## Crystals that contain aluminium: density, minimum direct gap and mean nearest-neighbour distance

The table lists the density, minimum direct gap and mean nearest-neighbour distance of 12 crystals that contain aluminium, which we calculate with WC in GPAW.

| crystal | density (g/cm³) | minimum direct gap (eV) | mean nearest-neighbour distance (Å) |
|---|---|---|---|
| TaAlFe2 (Heusler) | 10.501 | 0.3 | 2.5414 |
| AlGa4As5 (I-4) | 4.912 | 0.7 | 2.4610 |
| AlGa3P4 (P-4m2) | 3.632 | 1.5 | 2.3709 |
| Al3SbAs2 (P3m1) | 3.918 | 0.7 | 2.4917 |
| Al5InN6 (P2/m) | 5.082 | 3.5 | 2.0416 |
| AlAgS2 (R3m) | 4.569 | 1.7 | 2.3982 |
| AlBO3 (R-3c) | 3.566 | 5.9 | 1.4918 |
| Ga3AlAs4 (P-43m) | 4.837 | 0.7 | 2.4596 |
| Al2GaInP4 (Amm2) | 3.477 | 1.3 | 2.3857 |
| AlAgSe2 (I-42d) | 5.041 | 1.0 | 2.4563 |
| AlGa2Sb3 (I-4m2) | 5.117 | 0.4 | 2.6516 |
| ZnAl2S4 (spinel) | 3.306 | 2.4 | 2.3433 |

AlBO3 has the largest minimum direct gap in the table (5.9 eV), and TaAlFe2 has the smallest minimum direct gap (0.3 eV). The data show a broad trend in which the minimum direct gap is smaller where the mean nearest-neighbour distance is larger. Compared with AlGa3P4, AlAgS2 has a larger mean nearest-neighbour distance (2.3982 Å against 2.3709 Å) but a larger minimum direct gap (1.7 eV against 1.5 eV), contrary to the trend.